**Calculated minimum optical phonon frequency, mean nearest-neighbour distance and formation energy of crystals that contain germanium**

Calculations with PET-MAD-S 1.6, run in UPET 0.3.1, provide the minimum optical phonon frequency, mean nearest-neighbour distance and formation energy of the 8 crystals that contain germanium listed below.

```
crystal             min. optical phonon at Γ (cm⁻¹)  mean nearest-neighbour distance (Å)  formation energy (eV/atom)
Zr8Si7Ge (C2/m)                              -117.2                                2.699                       -0.59
GeSnSb2Te5 (Cm)                               -93.0                                2.889                       -0.11
GeSb2Te2S2 (I-4m2)                           -163.6                                2.837                        0.00
GeSiC2 (P3m1)                                 136.6                                1.916                        0.02
InAu4Ge (P-6m2)                               -38.5                                2.782                        0.07
Zn2Ga5Ge (P3m1)                                21.9                                2.533                        0.09
GeSn5N8 (Pm)                                  -28.3                                1.981                        0.17
VGe2B (R3m)                                    40.3                                2.287                        0.33
```

The formation energy is highest for VGe2B, with 0.33 eV/atom, and lowest for Zr8Si7Ge, with -0.59 eV/atom. A higher formation energy is usually accompanied by a higher minimum optical phonon frequency in this table. Not every pair follows the trend. GeSn5N8, whose formation energy is higher than that of GeSiC2 (0.17 eV/atom versus 0.02 eV/atom), has a minimum optical phonon frequency of -28.3 cm⁻¹, which is lower than the 136.6 cm⁻¹ found for GeSiC2.

In the table of phonon frequencies, a negative value denotes an imaginary frequency, which indicates that the structure is not stable in the form given.